# Transverse speed of sound, Poisson's ratio and volume per atom of crystals of space group C2/m

This table lists the transverse speed of sound, Poisson's ratio and volume per atom of 15 crystals of space group C2/m. We calculate all values with PBE in VASP.

```
crystal,transverse speed of sound (km/s),Poisson's ratio,volume per atom (Å³)
Sr2P2CCl2,1.78,0.370,27.6
ZnSiO3,3.55,0.337,9.8
Ni3P2Cl2,2.58,0.325,15.3
Mg3SbAs,2.25,0.320,24.2
AlAuC2N4,2.87,0.294,12.3
Al2Ga2SiO8,4.72,0.263,10.2
Sc2AlInN4,4.68,0.247,11.2
Mg4ZnSe5,2.96,0.240,20.6
Mg4ZnS5,4.01,0.236,17.6
Sc4AlInN6,5.06,0.233,11.3
Ca4TeCI2,2.15,0.227,30.1
Mg4ZnO5,5.01,0.224,9.7
Sc2AlN3,5.94,0.214,10.6
Sc4AlN5,5.95,0.208,11.0
Hf5NbC6,4.03,0.194,12.3
```

As a rule, though not without exceptions, the transverse speed of sound is lower where the volume per atom is larger. Sc4AlInN6 and ZnSiO3 run against this tendency: Sc4AlInN6 has the larger volume per atom (11.3 Å³ against 9.8 Å³), yet its transverse speed of sound is higher (5.06 km/s against 3.55 km/s). For the 4 crystals that contain scandium, the transverse speed of sound averages 5.41 km/s, compared with 3.26 km/s for the rest. The series Mg4ZnO5 5.01 km/s, Mg4ZnS5 4.01 km/s, Mg4ZnSe5 2.96 km/s replaces one element by the next one down its group, and the transverse speed of sound drops at every step.

Measured volumes are usually slightly smaller than those from PBE, and measured densities slightly higher.